### Calculated density of states near the Fermi level and degree of spin polarisation near the Fermi level of crystals that contain cobalt

The following table reports calculated density of states near the Fermi level and degree of spin polarisation near the Fermi level for 8 crystals that contain cobalt, obtained with PBE in GPAW. The mean atomic mass listed in the table is not a calculated quantity but follows directly from the chemical formula.

| crystal | DOS within 0.2 eV of the Fermi level (states/eV per atom) | degree of spin polarisation (%) | mean atomic mass (u) |
|---|---|---|---|
| CaCoCO2 (P4/mmm) | 0.6 | 22 | 28.6 |
| ZrTiCoSi2 (I-4m2) | 0.9 | 40 | 50.8 |
| Fe5Co (P-3m1) | 1.4 | 10 | 56.4 |
| MnCo7 (Cmm2) | 1.2 | 22 | 58.4 |
| Cd3CoNi3Ag (P4mm) | 1.1 | 59 | 85.0 |
| CoCuAgSn (F-43m) | 0.7 | 42 | 87.3 |
| Fe3Co3Pt2 (P-4m2) | 1.0 | 60 | 91.8 |
| Co3Ag3Sn2 (Pmm2) | 1.0 | 65 | 92.2 |

For the majority of entries, a crystal whose mean atomic mass is higher than that of another also has a higher degree of spin polarisation near the Fermi level. For Fe5Co and CaCoCO2 the trend is reversed: Fe5Co has the higher mean atomic mass of the two (56.4 u against 28.6 u), while its degree of spin polarisation near the Fermi level is lower (10 % against 22 %). A mean degree of spin polarisation near the Fermi level of 55 % is found for the 3 crystals that contain silver, and one of 31 % for all others.